Densities of states near the Fermi level of crystals of space group Pm

This page collects calculated densities of states near the Fermi level for 8 crystals of space group Pm. The calculations used PBE in VASP. The mean atomic mass follows directly from each formula.

```
crystal	DOS within 0.2 eV of the Fermi level (states/eV per atom)	mean atomic mass (u)
SiC	0.19	20.0
Pt3IrSi4	0.25	111.2
Pd3PtSiGe3	0.27	95.0
Ni2PdPtGe4	0.31	88.7
InCuAgSn	0.37	101.2
Mg3In3Si2	0.37	59.2
ZnCd2CuO4	0.43	52.2
TiNb3Ru5Mo	0.69	92.8
```

The mean atomic mass does not follow the density of states near the Fermi level in any obvious way. The highest density of states near the Fermi level in the table belongs to TiNb3Ru5Mo, at 0.69 states/eV per atom. The lowest belongs to SiC, at 0.19 states/eV per atom.